For 7 crystals that contain indium we calculated the volume per atom and density with r2SCAN in the unnamed code, and the table collects those values.

<table>
<tr><th>crystal</th><th>volume per atom (Å³)</th><th>density (g/cm³)</th></tr>
<tr><td>In3Ag (P6_3/mmc)</td><td>26.9</td><td>7.0</td></tr>
<tr><td>InP (R-3m)</td><td>25.9</td><td>4.7</td></tr>
<tr><td>AlInSe2 (Pmmm)</td><td>24.0</td><td>5.2</td></tr>
<tr><td>GaInP2 (Amm2)</td><td>22.9</td><td>4.5</td></tr>
<tr><td>Ti2In5 (P4/mbm)</td><td>21.5</td><td>7.4</td></tr>
<tr><td>In2NiAg (F-43m)</td><td>17.9</td><td>9.2</td></tr>
<tr><td>InCuPd2 (P-6m2)</td><td>16.0</td><td>10.2</td></tr>
</table>

Among these crystals, InCuPd2 has the highest density, 10.2 g/cm³, while GaInP2 has the lowest, 4.5 g/cm³. There's a tendency here in the other direction. Where the volume per atom is larger, the density is usually lower. Not every crystal fits, though. In3Ag has a volume per atom of 26.9 Å³ against 22.9 Å³ for GaInP2, but its density, at 7.0 g/cm³, is higher than the 4.5 g/cm³ of GaInP2. So In3Ag takes up more volume per atom than GaInP2 and is still denser. Density is the mean atomic mass divided by the volume per atom, and the mean atomic mass of In3Ag, 113.08 u, is well above the 61.62 u of GaInP2. That explains it.